The minimum direct gaps in this table come from LDA calculations in GPAW with local orbitals and cover 12 crystals that contain molybdenum. The crystal structures were relaxed with PBE+D3(BJ) before these calculations. The mean atomic mass column comes from the chemical formula alone.

| crystal | structure | minimum direct gap (eV) | mean atomic mass (u) |
|---|---|---|---|
| MoSeS | P-6m2 | 0.869 | 69 |
| MoTeS | Cm | 0.962 | 85 |
| WMoSe4 | Cc | 0.969 | 99 |
| Mo2TeS3 | P3m1 | 0.996 | 69 |
| W2Mo2Se5S3 | P3m1 | 1.067 | 88 |
| Mo2Se3S | P3m1 | 1.181 | 77 |
| WMoSe4 | Pm | 1.214 | 99 |
| Mo2Se3S | Cm | 1.238 | 77 |
| W2Mo2Se3S5 | Cm | 1.323 | 80 |
| W2MoSe3S3 | Cm | 1.391 | 89 |
| WMoS4 | Pmma | 1.414 | 68 |
| WMoSe2S2 | P3m1 | 1.436 | 84 |

Of all entries, WMoSe2S2 has the largest minimum direct gap, at 1.436 eV, and MoSeS has the smallest, at 0.869 eV. I looked for a link between minimum direct gap and mean atomic mass here and did not find a clear one.